## Calculated values for films that contain germanium: mean nearest-neighbour distance and surface energy

Here we turn to 10 films that contain germanium. Their mean nearest-neighbour distance and surface energy, as listed in the table, come from calculations with PET-OMat-S performed in UPET 0.3.1.

| crystal | crystal structure | film | mean nearest-neighbour distance (Å) | surface energy (J/m²) |
|---|---|---|---|---|
| Ti2Si3Ge(100) | C2 | 8.5 Å | 2.5613 | 1.622 |
| WMoSi3Ge(010) | Amm2 | 9.2 Å | 2.5600 | 1.838 |
| NbCrGe(10-10) | P-62m | 17.4 Å | 2.5273 | 2.288 |
| Si2Ge3Pb(010) | Imm2 | 18.4 Å | 2.4853 | 0.883 |
| CoPtSiGe(100) | P2_1 | 4.8 Å | 2.3857 | 0.694 |
| Rh2SiGe(100) | Pmn2_1 | 6.4 Å | 2.3771 | 1.435 |
| Ge7C(11-20) | P3m1 | 5.7 Å | 2.2870 | 0.464 |
| Ni2SiGe(100) | Pmn2_1 | 5.0 Å | 2.2868 | 1.475 |
| Si3Ge4SnPbC(010) | Cm | 7.8 Å | 2.2786 | 0.508 |
| Ge3C(11-20) | P-6m2 | 5.4 Å | 2.1141 | 0.227 |

Broadly speaking, mean nearest-neighbour distance and surface energy move together: the crystals whose mean nearest-neighbour distance is larger mostly show a higher surface energy. The tendency is not without exceptions. Thus CoPtSiGe(100) has a larger mean nearest-neighbour distance than Ni2SiGe(100) (2.3857 Å against 2.2868 Å), yet its surface energy is lower: 0.694 J/m² compared with 1.475 J/m².